### Calculated substitution energy, distance to the site's neighbours and density of states near the Fermi level of point defects in crystals that contain vanadium

We calculated the substitution energy, distance to the site's neighbours and density of states near the Fermi level for 8 point defects in crystals that contain vanadium using r2SCAN+rVV10 in the unnamed code, and the results are gathered in the table.

| crystal | crystal structure | defect | substitution energy (eV) | mean distance to neighbours (Å) | DOS within 0.4 eV of the Fermi level (states/eV per atom) |
|---|---|---|---|---|---|
| TaV2 | cubic Laves | Mn-doped, cell of 24 atoms | 0.7 | 2.96 | 1.15 |
| VRu | CsCl type | Mo-doped, cell of 32 atoms | 1.0 | 2.74 | 1.23 |
| V3Co | Pm-3n | W-doped, cell of 32 atoms | 0.5 | 2.70 | 0.99 |
| V2Se | P4/nmm | Br-doped, cell of 24 atoms | 0.8 | 2.63 | 0.77 |
| V7Co | Im-3m | Mo-doped, cell of 32 atoms | -0.3 | 2.55 | 1.17 |
| VMoN2 | P6_3/mmc | Ni-doped, cell of 32 atoms | 4.8 | 2.14 | 0.42 |
| Ti3VAl2C2 | P3m1 | Ta-doped, cell of 32 atoms | 0.3 | 2.13 | 0.41 |
| V2H | C2/m | Cr-doped, cell of 36 atoms | 0.4 | 1.75 | 0.61 |

Crystals with a higher density of states near the Fermi level tend to have a larger distance to the site's neighbours as well, though the trend has exceptions. Mo-doped V7Co runs against this trend. Its density of states near the Fermi level is higher than that of W-doped V3Co (1.17 states/eV per atom against 0.99 states/eV per atom), yet its distance to the site's neighbours is smaller (2.55 Å against 2.70 Å). These are neutral defects. Any atom added or removed is taken from or given to the pure element.